Computed lattice parameters a for crystals of space group I-4m2 that contain arsenic

Table 1 lists the lattice parameters a of 10 crystals of space group I-4m2 that contain arsenic, calculated at the PBEsol level with CP2K. The column of mean atomic masses follows from the composition alone and required no calculation.

```
crystal     a (Å)  mean atomic mass (u)
Al2GaAs3    4.052                  58.1
GaB2SbAs2   3.701                  60.5
AlGa2As3    4.049                  65.2
AlIn2As2N   3.978                  70.1
AlSb2As2N   4.228                  72.4
Ga3SbAs2    4.150                  80.1
BaNiCuAs2   4.184                  81.9
GaIn2SbAs2  4.343                  95.2
Ga2InSb2As  4.344                  95.5
In3Sb2As    4.558                 110.5
```

Across the table, mean atomic mass and lattice parameter a broadly rise together. One departure from this trend involves AlIn2As2N and Al2GaAs3: although the mean atomic mass of AlIn2As2N is higher (70.1 u versus 58.1 u), its lattice parameter a, 3.978 Å, is smaller than that of Al2GaAs3, 4.052 Å.